**Computed electron affinity, ionisation energy, minimum direct gap and energy above the bulk of selected sheets that contain oxygen**

We report calculated electron affinity, ionisation energy, minimum direct gap and energy above the bulk for 10 sheets that contain oxygen. Calculations used r2SCAN+D3(BJ) in VASP.

| crystal | form | electron affinity (eV) | ionisation energy (eV) | minimum direct gap (eV) | energy above the bulk (J/m²) |
|---|---|---|---|---|---|
| MgMn2O8 | 2 layers | 6.84 | 8.76 | 1.92 | 0.326 |
| Ge2CO2 | 2 layers | 5.65 | 7.76 | 2.11 | 0.471 |
| CdH2O2 | 4 layers | 2.09 | 4.48 | 2.45 | 0.615 |
| V2O5 | 2 layers | 6.89 | 9.18 | 2.46 | 0.523 |
| ZnCdH4O4 | 2 layers | 1.52 | 4.26 | 2.76 | 0.621 |
| MgCdH4O4 | single layer | 1.20 | 4.41 | 3.30 | 0.615 |
| LaIO | 2 layers | 2.96 | 6.82 | 3.85 | 0.270 |
| As2O3 | 2 layers | 2.03 | 6.22 | 4.23 | 0.207 |
| CaH2O2 | 2 layers | 0.65 | 5.12 | 4.47 | 0.526 |
| LiHO | 4 layers | 0.59 | 5.16 | 4.57 | 0.469 |

The highest energy above the bulk is found for ZnCdH4O4, the lowest energy above the bulk for As2O3. The data show a general trend of ionisation energy falling with increasing energy above the bulk. V2O5 deviates from this trend: its energy above the bulk (0.523 J/m²) exceeds that of As2O3 (0.207 J/m²), yet its ionisation energy (9.18 eV) is higher than that of As2O3 (6.22 eV). For Ge2CO2 and LiHO, energy above the bulk agrees closely (0.471 J/m² against 0.469 J/m²), but ionisation energy does not (7.76 eV against 5.16 eV).